### Calculated mean nearest-neighbour distance, density of states near the Fermi level and work function for films that contain platinum

This entry holds the mean nearest-neighbour distance, density of states near the Fermi level and work function of 10 films that contain platinum, as calculated with PBEsol in VASP 6.6.1.

| crystal | crystal structure | film | mean nearest-neighbour distance (Å) | DOS within 0.2 eV of the Fermi level (states/eV per atom) | work function (eV) |
|---|---|---|---|---|---|
| PtIrSi2(010) | Pmc2_1 | 6.0 Å | 2.3184 | 0.43 | 3.87 |
| TiPt(001) | Pmma | 14.5 Å | 2.6942 | 1.01 | 3.93 |
| Pt4Si2GeSn(100) | – | 7 Å, Sn at the surface | 2.4289 | 0.39 | 4.75 |
| AlGaPt2(110) | – | 9 Å, Ga at the surface | 2.5747 | 0.44 | 4.76 |
| V2Ni3Pt3Si3Ge(110) | – | 7 Å, V at the surface | 2.3580 | 0.83 | 4.85 |
| Co2PtSi6(001) | Immm | 22.8 Å | 2.3087 | 0.34 | 4.97 |
| InPt3(111) | Cu3Au type | 9.2 Å | 2.7744 | 0.93 | 4.99 |
| PtRu(11-20) | WC type | 8.2 Å | 2.5764 | 1.42 | 5.08 |
| Fe3NiPt(001) | – | 13 Å, Pt at the surface | 2.4558 | 0.86 | 5.18 |
| CoNiPt2(110) | – | 8 Å, Ni at the surface | 2.5586 | 1.39 | 5.30 |

PtRu(11-20) has the highest density of states near the Fermi level here, at 1.42 states/eV per atom, and Co2PtSi6(001) the lowest, at 0.34 states/eV per atom. Broadly, a larger mean nearest-neighbour distance comes with a higher density of states near the Fermi level in this table, although the pattern is not strict. Compare AlGaPt2(110) and Fe3NiPt(001): mean nearest-neighbour distance 2.5747 Å and 2.4558 Å, density of states near the Fermi level 0.44 states/eV per atom and 0.86 states/eV per atom. Here the crystal with the larger mean nearest-neighbour distance has the lower density of states near the Fermi level, against the trend. Among the 4 crystals that contain silicon, the mean density of states near the Fermi level is 0.50 states/eV per atom, compared with 1.01 states/eV per atom for the remaining ones.